I ran PBE calculations in GPAW for 14 films with (0001) faces and collected their work function and density of states near the Fermi level in the table below. All structures used here had already been relaxed with PBEsol.

| crystal | crystal structure | film | work function (eV) | DOS within 0.2 eV of the Fermi level (states/eV per atom) |
|---|---|---|---|---|
| Y(0001) | – | 11 Å, Y at the surface | 3.265 | 2.5 |
| Ti(0001) | P6/mmm | 13.0 Å | 3.685 | 1.3 |
| TaW2Mo4(0001) | – | 13 Å, Ta at the surface | 3.625 | 0.8 |
| HfCu2P2(0001) | P-3m1 | 18.2 Å | 4.416 | 0.1 |
| TaSi2(0001) | P6_422 | 13.1 Å | 4.194 | 0.6 |
| InAuSn(0001) | R-3m | 15.3 Å | 4.038 | 0.4 |
| Pb(0001) | hcp | 14.6 Å | 3.630 | 0.7 |
| Ru(0001) | hcp | 6.4 Å | 4.982 | 0.9 |
| Mn3Sn(0001) | P6_3/mmc | 8.5 Å | 4.429 | 1.1 |
| Al3Ni2(0001) | – | 10 Å, Al at the surface | 4.052 | 0.3 |
| Zn(0001) | hcp | 12.0 Å | 4.053 | 0.2 |
| VSi2(0001) | P6_222 | 8.4 Å | 4.090 | 1.0 |
| Zr3N2(0001) | R-3c | 10.4 Å | 4.416 | 0.7 |
| Fe3Ge(0001) | P6_3/mmc | 6.2 Å | 4.414 | 0.8 |

The work function ranges from 3.265 eV for Y(0001) to 4.982 eV for Ru(0001). Comparing density of states near the Fermi level with work function across these crystals gives no recognisable trend. A close match in work function does not mean a close match in density of states near the Fermi level. HfCu2P2(0001) (4.416 eV) and Mn3Sn(0001) (4.429 eV) show this, with densities of states near the Fermi level of 0.1 states/eV per atom and 1.1 states/eV per atom.